**Results for crystals of space group R-3m that contain antimony: density and mean nearest-neighbour distance**

Calculations with PET-OMat-S in UPET were carried out for 9 crystals of space group R-3m that contain antimony, and the resulting density and mean nearest-neighbour distance are collected below. The mean atomic mass follows directly from the formula of each crystal and is not a calculated result.

| crystal | density (g/cm³) | mean nearest-neighbour distance (Å) | mean atomic mass (u) |
|---|---|---|---|
| NaLiSb2F12 | 3.017 | 1.95 | 31.3 |
| Li2Co3SbO8 | 5.233 | 1.94 | 31.5 |
| NaSbN2 | 5.563 | 2.27 | 43.2 |
| BSb | 5.841 | 2.02 | 66.3 |
| CaGa2Sb2 | 4.862 | 2.74 | 84.6 |
| MgGeSb2 | 5.549 | 2.92 | 85.1 |
| V3BiSb | 8.715 | 2.69 | 96.7 |
| NaSbTe2 | 5.122 | 3.15 | 100.0 |
| Bi3Sb2Te5 | 7.833 | 3.20 | 150.8 |

The mean atomic mass and the mean nearest-neighbour distance tend to rise together, with a higher mean atomic mass usually accompanied by a larger mean nearest-neighbour distance. The tendency does not hold for Li2Co3SbO8 compared with NaLiSb2F12. With mean atomic mass values of 31.5 u and 31.3 u, their mean nearest-neighbour distances are 1.94 Å and 1.95 Å, so the mean nearest-neighbour distance of Li2Co3SbO8 is smaller. The largest mean nearest-neighbour distance in the table is found for Bi3Sb2Te5 (3.20 Å), the smallest for Li2Co3SbO8 (1.94 Å).